For 13 crystals of the CdI2 type, lattice parameter c and volume per atom were computed at the vdW-DF-cx level using SIESTA 5.4.2 and are summarized in the table.

\begin{tabular}{lrr}
\hline
crystal & c (Å) & volume per atom (Å³) \\
\hline
SnCl2 & 5.5344 & 28.6 \\
NiCl2 & 5.6287 & 19.1 \\
SnTe2 & 5.6960 & 31.5 \\
SnS2 & 5.7208 & 22.7 \\
NbS2 & 5.7707 & 18.5 \\
HfS2 & 5.8331 & 21.8 \\
SnSe2 & 5.9057 & 25.8 \\
ZrSe2 & 6.0717 & 24.6 \\
HfSe2 & 6.0756 & 24.3 \\
Co2Rh & 6.1626 & 11.8 \\
Co2Ag & 6.4181 & 12.8 \\
NiI2 & 6.4399 & 28.8 \\
HfTe2 & 6.6747 & 29.8 \\
\hline
\end{tabular}

SnTe2 has the largest volume per atom in the table (31.5 Å³), and Co2Rh has the smallest volume per atom (11.8 Å³). Within this table, volume per atom does not follow lattice parameter c in any evident way. Crystals that contain tin (4 in total) show a mean volume per atom of 27.1 Å³, compared with 21.3 Å³ for the others.